## Crystals of space group F-43m that contain silver and their elastic constant C11, Poisson's ratio and formation energy

We tabulate the elastic constant C11, Poisson's ratio and formation energy for 8 crystals of space group F-43m that contain silver. Every entry was calculated. The method is PBEsol, and the program is GPAW 26.7.0.

```
crystal	C11 (GPa)	Poisson's ratio	formation energy (eV/atom)
Na2AgSn	50	0.31	-0.1376
LiAgPtSn	117	0.42	-0.4383
CaLiAlAg	60	0.37	-0.1641
TiAlAgIr	206	0.39	-0.4977
Li2CdAg	53	0.38	-0.2332
Li2AlAg	75	0.27	-0.2485
Li2InAg	63	0.32	-0.3178
LiInAgPd	103	0.40	-0.4035
```

The formation energy mostly falls as the Poisson's ratio grows. A few crystals may break this pattern. Compare CaLiAlAg with Li2AlAg. The Poisson's ratio is higher for CaLiAlAg, at 0.37 against 0.27. The formation energy of CaLiAlAg, -0.1641 eV/atom, is nevertheless higher than that of Li2AlAg, -0.2485 eV/atom. The highest Poisson's ratio belongs to LiAgPtSn, with 0.42. The lowest belongs to Li2AlAg, with 0.27.